**Calculated transverse speed of sound, Poisson's ratio, shear modulus and maximum zone-centre phonon frequency without LO shift of crystals that contain scandium**

Calculated with PET-OMAD-S in UPET, the transverse speed of sound, Poisson's ratio, shear modulus and maximum zone-centre phonon frequency without LO shift of 15 crystals that contain scandium are collected in the table below.

```
crystal      structure  transverse speed of sound (km/s)  Poisson's ratio  shear modulus (GPa)  max. phonon at Γ, no LO shift (cm⁻¹)
NaSc2CuTe4      P4/mmm                               2.1            0.296                 26.4                                 254.3
ScAuTeS           Pmm2                               2.0            0.241                 29.8                                 343.7
ScZnAlPd         F-43m                               2.4            0.356                 35.9                                 266.4
Sc3GaGe          Pm-3m                               3.2            0.245                 39.7                                 394.4
ScInN2          Pna2_1                               2.8            0.359                 42.5                                 605.4
ScRu         CsCl type                               2.5            0.345                 48.8                                 214.7
ScAl3       Cu3Au type                               4.5            0.200                 62.1                                 326.8
ScAl2InN4          I-4                               3.8            0.324                 65.5                                 665.0
NaScO2            R-3m                               4.5            0.218                 72.6                                 520.1
Y2ScAlN4          Cmmm                               4.7            0.227                115.2                                 675.9
Sc4GaN5           R-3m                               4.9            0.242                120.3                                 660.6
Sc2AlInN4         P2/m                               4.7            0.256                120.8                                 671.3
Y2Sc4InN7           Cm                               4.7            0.226                122.5                                 616.5
YSc2N3            C2/m                               5.3            0.198                141.7                                 642.4
YSc5N6           P-3m1                               5.8            0.184                156.2                                 649.3
```

- The transverse speed of sound and the maximum zone-centre phonon frequency without LO shift tend to rise together: crystals with a higher transverse speed of sound mostly show a higher maximum zone-centre phonon frequency without LO shift.
- With a transverse speed of sound of 4.7 km/s, Y2Sc4InN7 exceeds ScAl2InN4 (3.8 km/s) in this respect, yet the maximum zone-centre phonon frequency without LO shift of Y2Sc4InN7, 616.5 cm⁻¹, is lower than that of ScAl2InN4, 665.0 cm⁻¹.
- Of all entries, Y2ScAlN4 shows the highest maximum zone-centre phonon frequency without LO shift and ScRu the lowest, with 675.9 cm⁻¹ and 214.7 cm⁻¹ respectively.